# Crystals that contain antimony and their calculated elastic constant C11, elastic constant C33 and Poisson's ratio

The following values are calculated, not measured: elastic constant C11, elastic constant C33 and Poisson's ratio for 11 crystals that contain antimony, obtained with SevenNet-l3i5+D3(BJ) in SevenNet 0.13.0. Note that the mean atomic mass column comes from the chemical formula, not from the calculations. Whether each of these crystals can be synthesised is not something these calculations reveal, and some of them exist only on paper.

| crystal | C11 (GPa) | C33 (GPa) | Poisson's ratio | mean atomic mass (u) |
|---|---|---|---|---|
| NaSbSe2 (R-3m) | 74.0 | 56 | 0.2902 | 75.7 |
| Li2SbOF5 (P3_1) | 92.1 | 109 | 0.2367 | 27.4 |
| Ga3In2SbAs4 (R3m) | 86.5 | 96 | 0.3268 | 86.0 |
| Al4SbAs3 (P3m1) | 100.4 | 115 | 0.3189 | 56.8 |
| Sr4Sb2O (I4/mmm) | 76.3 | 72 | 0.2983 | 87.1 |
| BiSbTe2Se (R3m) | 64.9 | 38 | 0.3019 | 133.0 |
| Sb2Te2S (R3m) | 78.6 | 54 | 0.3474 | 106.2 |
| Mg3Sb2 (P-3m1) | 65.5 | 81 | 0.3609 | 63.3 |
| SiSbTe3 (R-3) | 55.6 | 41 | 0.2789 | 106.5 |
| AlSbTeSe2 (R3m) | 57.5 | 45 | 0.3290 | 86.9 |
| BiSbTeSe2 (R-3m) | 65.4 | 32 | 0.2902 | 123.3 |

- Of the crystals listed, Mg3Sb2 has the highest Poisson's ratio, at 0.3609, while Li2SbOF5 has the lowest, at 0.2367.
- I see no clear relation between the Poisson's ratio and the elastic constant C33 in this table.
- For Sr4Sb2O the Poisson's ratio is 0.2983, and for BiSbTe2Se it is 0.3019, so the two are close. Their elastic constants C33, however, are 72 GPa and 38 GPa.